Computed band gap and mean nearest-neighbour distance of crystals of space group C2

Listed are 8 crystals of space group C2 with their band gap and mean nearest-neighbour distance, as calculated in VASP with LDA.

```
crystal     band gap (eV)  mean nearest-neighbour distance (Å)
In3As2P              0.00                                 2.56
In2Ag2Se3S           0.00                                 2.50
Cs2GaFeS4            0.44                                 2.55
In2Au2Se3S           0.70                                 2.45
CdGe2SnO7            1.84                                 1.83
SnO2                 2.28                                 1.94
TiO2                 3.59                                 1.80
YScSi2O7             4.76                                 1.72
```

- In mean nearest-neighbour distance, the table spanned 1.72 Å (YScSi2O7) to 2.56 Å (In3As2P).
- On the whole, a larger mean nearest-neighbour distance went with a smaller band gap in this table.
- Cs2GaFeS4 and In2Ag2Se3S did not fit the tendency. Cs2GaFeS4 had the larger mean nearest-neighbour distance, 2.55 Å against 2.50 Å, and still the larger band gap, 0.44 eV against 0.00 eV.